## Results for crystals of space group P4/mmm that contain chlorine: calculated density and volume per atom

Listed below are the density and volume per atom of 11 crystals of space group P4/mmm that contain chlorine, as obtained from calculations at the PBE level with VASP 6.6.1. The mean atomic mass requires no calculation of the kind reported here, since it is fixed by the chemical formula.

\begin{tabular}{lrrr}
\hline
crystal & density (g/cm³) & volume per atom (Å³) & mean atomic mass (u) \\
\hline
RuH4Cl & 4.17 & 9.3 & 23.4 \\
Al3Cl & 2.55 & 19.0 & 29.1 \\
Zr2Cl & 5.77 & 20.9 & 72.6 \\
Si2Cl & 2.35 & 21.6 & 30.5 \\
Zn2Cl & 4.11 & 22.4 & 55.4 \\
ZnInCl4 & 3.77 & 23.7 & 53.7 \\
RbHfCl5 & 4.23 & 24.7 & 63.0 \\
RuBrCl4 & 3.31 & 27.0 & 53.8 \\
Cl & 1.91 & 30.8 & 35.5 \\
Tl3ICl2 & 6.79 & 33.0 & 135.2 \\
Hg2ICl & 6.39 & 36.6 & 140.9 \\
\hline
\end{tabular}

- With a density of 6.79 g/cm³, Tl3ICl2 stands at the top of the set. Cl stands at the bottom, with 1.91 g/cm³.
- Crystals with a higher mean atomic mass tend to have a higher density as well, although the trend is not without exceptions.
- One departure from the trend concerns RuBrCl4 and RuH4Cl. With 53.8 u against 23.4 u, RuBrCl4 has the higher mean atomic mass, but its density (3.31 g/cm³) is lower than that of RuH4Cl (4.17 g/cm³).
- The heavier atoms of RuBrCl4 are offset by the volume they occupy, 27.0 Å³ per atom against 9.3 Å³ for RuH4Cl. For this reason RuBrCl4 is the less dense crystal.
- A further exception concerns Cl and Al3Cl: Cl has the higher mean atomic mass (35.5 u against 29.1 u), yet its density is lower than that of Al3Cl (1.91 g/cm³ against 2.55 g/cm³).
- The lower density of Cl despite its heavier atoms is explained by the room they occupy: the volume per atom is 30.8 Å³, compared with 19.0 Å³ for Al3Cl.